Mean nearest-neighbour distance, Young's modulus and longitudinal speed of sound of crystals that contain antimony

Below are the mean nearest-neighbour distance, Young's modulus and longitudinal speed of sound of 7 crystals that contain antimony. All values were calculated with LDA using VASP.

| crystal | structure | mean nearest-neighbour distance (Å) | Young's modulus (GPa) | longitudinal speed of sound (km/s) |
|---|---|---|---|---|
| In4Sb2AsP | I-4 | 2.616 | 66 | 3.958 |
| Sb4Te5Se | C2/m | 2.991 | 67 | 3.450 |
| Al2In2SbAs3 | Pm | 2.520 | 81 | 4.582 |
| Ga3SbAs2 | P3m1 | 2.459 | 95 | 4.582 |
| Al2GaSbP2 | P3m1 | 2.395 | 97 | 5.726 |
| ScPdSb | half-Heusler | 2.704 | 140 | 5.067 |
| IrSbS | Pmn2_1 | 2.440 | 214 | 5.149 |

None of the other crystals reaches the mean nearest-neighbour distance of Sb4Te5Se, which is 2.991 Å, and none goes below that of Al2GaSbP2, which is 2.395 Å. On the whole, the longitudinal speed of sound goes down as the mean nearest-neighbour distance goes up, although some crystals may not fit the trend. A case that breaks the pattern is ScPdSb next to Al2In2SbAs3. Its mean nearest-neighbour distance is larger, 2.704 Å compared with 2.520 Å, and still its longitudinal speed of sound is higher, 5.067 km/s compared with 4.582 km/s.